## Results for crystals that contain cadmium: formation energy, Debye temperature and elastic constant C11

The following table contains the calculated formation energy, Debye temperature and elastic constant C11 for 11 crystals that contain cadmium. All values were obtained with MACE-MPA-0 in MACE 0.3.16.

```
crystal             formation energy (eV/atom)  elastic Debye temperature (K)  C11 (GPa)
MgSc4CdO8 (F-43m)                        -3.19                         541.99      188.1
Mg3Cd3SeS5 (P3m1)                        -1.00                         243.51       80.3
Cd3Hg3SeS5 (P3m1)                        -0.40                         170.81       71.9
Cd3Pd (Cu3Au type)                       -0.23                         194.94       95.9
Mg3Zn2CdSe6 (P3m1)                       -0.96                         236.40       77.9
ZrCdO3 (R32)                             -2.54                         336.86      203.6
Cd2AgCCl (P4/mmm)                         0.29                         231.87      103.9
Zn4Cd3HgSe8 (R3m)                        -0.60                         195.92       72.3
HoGa3Cd2Co (P-4m2)                       -0.24                         269.43      120.5
Be2Cd4Se3S3 (P3m1)                       -0.59                         224.44       70.5
Mn2CdFe4Sn (R-3m)                         0.26                         301.46      208.8
```

Among these crystals, the elastic constant C11 reached its maximum of 208.8 GPa for Mn2CdFe4Sn and its minimum of 70.5 GPa for Be2Cd4Se3S3. A tendency was seen for the Debye temperature to be higher in crystals with a higher elastic constant C11. The trend was broken by Cd3Pd and Mg3Zn2CdSe6: although the elastic constant C11 was higher for Cd3Pd (95.9 GPa) than for Mg3Zn2CdSe6 (77.9 GPa), the Debye temperature of Cd3Pd was lower, at 194.94 K against 236.40 K.